## Computed effective hole mass, band gap and effective electron mass of crystals of space group Imm2

I calculated the effective hole mass, band gap and effective electron mass of 7 crystals of space group Imm2 with LDA in GPAW 26.7.0, and the results are in the table below. These values were computed on structures that had already been relaxed with PBE. Unlike the other columns, the mean atomic mass was not calculated but taken from the formula.

```
crystal     hole mass (mₑ)  band gap (eV)  mean atomic mass (u)  electron mass (mₑ)
Zn3Te2Se             0.149           0.70                 88.39                0.06
Si4SnC5              0.592           0.89                 29.11                0.30
Al2InAs2P            0.165           0.93                 58.27                0.08
AlGaInP3             0.206           1.19                 50.74                0.11
Al2Ga2InP5           0.388           1.34                 46.31                0.35
ScTa2AlO8            2.076           2.58                 46.82                0.88
LuScTa2O8            2.525           3.06                 59.15                0.96
```

Crystals with a larger effective electron mass mostly have a larger band gap as well. Si4SnC5 and Al2InAs2P go against this. The effective electron mass of Si4SnC5 is larger (0.30 mₑ against 0.08 mₑ), but its band gap is smaller than that of Al2InAs2P (0.89 eV against 0.93 eV). LuScTa2O8 has the largest band gap in the table, 3.06 eV, and Zn3Te2Se the smallest, 0.70 eV.